Crystals of two elements and their mean nearest-neighbour distance and formation energy

We have now calculated the mean nearest-neighbour distance and formation energy for 17 crystals of two elements, using rVV10 in the unnamed plane-wave code, and the results are collected in the table. We did not calculate the mean atomic mass. It is simply worked out from the formula.

```
crystal             mean atomic mass (u)  mean nearest-neighbour distance (Å)  formation energy (eV/atom)
Bi8Se9 (R-3m)                     140.15                                 2.98                      −0.337
AuF2 (Pbca)                        78.32                                 2.13                      −0.938
WTe2 (Pnma)                       146.35                                 2.79                      −0.006
Te2C (Pnma)                        89.07                                 1.93                       1.081
GeTe (zinc blende)                100.11                                 2.93                       0.154
ScC (rock salt)                    28.48                                 2.35                      −0.272
MoO3 (Cmcm)                        35.99                                 1.81                      −2.066
AgF2 (Pbca)                        48.62                                 2.13                      −1.251
ZrTe2 (P6_3/mmc)                  115.47                                 2.96                      −0.729
CS2 (Pbcn)                         25.38                                 1.56                       0.135
Ga2Se5 (C2/m)                      76.33                                 2.48                      −0.364
V2Se (P4/nmm)                      60.29                                 2.58                      −0.394
Ti2N (rutile)                      36.58                                 2.08                      −1.330
NiBr2 (R-3m)                       72.83                                 2.57                      −0.666
GeS (Ibam)                         52.34                                 2.46                      −0.306
PdSe2 (P6_3/mmc)                   88.12                                 2.60                      −0.015
ZrSe2 (P4_2/nmc)                   83.06                                 2.71                      −1.068
```

Where the mean nearest-neighbour distance is larger, the mean atomic mass is usually higher too. Compare V2Se with Te2C. The mean nearest-neighbour distance is larger for V2Se (2.58 Å against 1.93 Å), but the mean atomic mass of V2Se is lower (60.29 u against 89.07 u). None of the other crystals reaches the mean nearest-neighbour distance of Bi8Se9, which is 2.98 Å, and none goes below that of CS2, which is 1.56 Å.